Computed change in volume per atom and distance to the site's neighbours for point defects in crystals that contain aluminium

We ran PET-MAD-S 1.6 in UPET on 15 point defects in crystals that contain aluminium. What came out is the change in volume per atom and distance to the site's neighbours you see in the table.

```json
[
  {"crystal": "Al5Cu2Ag5", "crystal structure": "P3m1", "defect": "20% Pb", "change in volume (%)": 9.925, "mean distance to neighbours (Å)": 3.3647},
  {"crystal": "Al10WMo", "crystal structure": "P312", "defect": "10% Pb", "change in volume (%)": 7.505, "mean distance to neighbours (Å)": 2.8941},
  {"crystal": "LiAlO2", "crystal structure": "P4_12_12", "defect": "Na-doped, cell of 32 atoms", "change in volume (%)": 2.765, "mean distance to neighbours (Å)": 2.1896},
  {"crystal": "Al2AsP", "crystal structure": "P3m1", "defect": "Sn-doped, cell of 32 atoms", "change in volume (%)": 2.543, "mean distance to neighbours (Å)": 2.5623},
  {"crystal": "AlGa2SbAs2", "crystal structure": "P3m1", "defect": "Sn-doped, cell of 24 atoms", "change in volume (%)": 2.264, "mean distance to neighbours (Å)": 2.6888},
  {"crystal": "ScAlAs2", "crystal structure": "R-3m", "defect": "Sn-doped, cell of 28 atoms", "change in volume (%)": 1.997, "mean distance to neighbours (Å)": 2.7689},
  {"crystal": "Al2Ga3As2P3", "crystal structure": "Cm", "defect": "25% Mg", "change in volume (%)": 1.683, "mean distance to neighbours (Å)": 2.5163},
  {"crystal": "AlNi", "crystal structure": "CsCl type", "defect": "Mo-doped, cell of 32 atoms", "change in volume (%)": 1.347, "mean distance to neighbours (Å)": 2.5238},
  {"crystal": "AlIn2SbAs2", "crystal structure": "P3m1", "defect": "Cd-doped, cell of 24 atoms", "change in volume (%)": 1.040, "mean distance to neighbours (Å)": 2.7151},
  {"crystal": "Al3Ga3Sb2P4", "crystal structure": "Pmm2", "defect": "8.33% Ge", "change in volume (%)": -0.024, "mean distance to neighbours (Å)": 2.4994},
  {"crystal": "Al5Mo", "crystal structure": "R-3c", "defect": "10% Ga", "change in volume (%)": -0.030, "mean distance to neighbours (Å)": 2.7764},
  {"crystal": "Al5CuWMo", "crystal structure": "P4/mmm", "defect": "5% Ge", "change in volume (%)": -0.125, "mean distance to neighbours (Å)": 2.7511},
  {"crystal": "Al4NiCuPt2", "crystal structure": "Amm2", "defect": "Zn-doped, cell of 32 atoms", "change in volume (%)": -0.143, "mean distance to neighbours (Å)": 2.7910},
  {"crystal": "Al3GaBiSb3", "crystal structure": "Pmm2", "defect": "Si-doped, cell of 32 atoms", "change in volume (%)": -0.447, "mean distance to neighbours (Å)": 2.6497},
  {"crystal": "Al4SbAsP2", "crystal structure": "Pmm2", "defect": "S-doped, cell of 32 atoms", "change in volume (%)": -0.870, "mean distance to neighbours (Å)": 2.4542}
]
```

Which crystal has the largest distance to the site's neighbours? That's Al5Cu2Ag5 with 20% Pb, at 3.3647 Å. The smallest belongs to Na-doped LiAlO2, at 2.1896 Å. In this set of crystals, the distance to the site's neighbours and the change in volume per atom don't show a clear connection. Mean distance to the site's neighbours: 2.9689 Å for the 3 crystals that contain copper, 2.6032 Å for the others.